# Table of cohesive energy and band gap for crystals of three elements

The table below lists the cohesive energy and band gap of 10 crystals of three elements, calculated with PBEsol in the unnamed code.

\begin{tabular}{lrrr}
\hline
crystal & structure & cohesive energy (eV/atom) & band gap (eV) \\
\hline
WSeS & P-3m1 & 5.9 & 0.9 \\
ScOF & P4/nmm & 6.8 & 4.4 \\
Ba2TiO4 & P4/mmm & 6.4 & 2.0 \\
CdSiAs2 & I-42d & 3.3 & 0.6 \\
SnSeS & P3m1 & 3.7 & 0.8 \\
CsGeBr3 & Pm-3m & 3.1 & 0.3 \\
LiGeN & P6\_3mc & 4.1 & 1.5 \\
CsCdF3 & cubic perovskite & 3.7 & 3.2 \\
Hf2N2O & C2/m & 7.9 & 1.9 \\
CsHgBr3 & cubic perovskite & 2.2 & 0.0 \\
\hline
\end{tabular}

The highest cohesive energy in the table is found for Hf2N2O (7.9 eV/atom), and the lowest cohesive energy for CsHgBr3 (2.2 eV/atom). A larger band gap mostly goes together with a higher cohesive energy in this table. Exceptions exist, such as CsCdF3 compared with WSeS. The band gap of CsCdF3 (3.2 eV) is larger than that of WSeS (0.9 eV), but its cohesive energy (3.7 eV/atom) is lower than 5.9 eV/atom.